Listed here are 6 crystals that contain molybdenum with their volume per atom and density. The values were calculated with PBE, using VASP. The mean atomic mass requires no calculation beyond the formula itself.

| crystal | volume per atom (Å³) | mean atomic mass (u) | density (g/cm³) |
|---|---|---|---|
| Cu3Mo (Cu3Au type) | 13.34 | 71.65 | 8.92 |
| Mo3Si (P6_3/mmc) | 15.03 | 78.98 | 8.73 |
| W2Mo (P6/mmm) | 16.49 | 154.54 | 15.56 |
| KMo (CsCl type) | 25.78 | 67.52 | 4.35 |
| NbMoTe4 (P-3m1) | 27.76 | 116.54 | 6.97 |
| Ba3Mo (Fm-3m) | 37.89 | 126.98 | 5.57 |

The volume per atom ranges from 13.34 Å³ for Cu3Mo to 37.89 Å³ for Ba3Mo. There is a general tendency for the volume per atom to be smaller in crystals with a higher density. The tendency does not hold for W2Mo and Cu3Mo. With a density of 15.56 g/cm³, W2Mo exceeds Cu3Mo (8.92 g/cm³), while its volume per atom of 16.49 Å³ is larger than the 13.34 Å³ of Cu3Mo. That W2Mo is denser than Cu3Mo while having the larger volume per atom is explained entirely by the heavier average mass of its atoms, 154.54 u compared with 71.65 u. Density is mean atomic mass over volume per atom.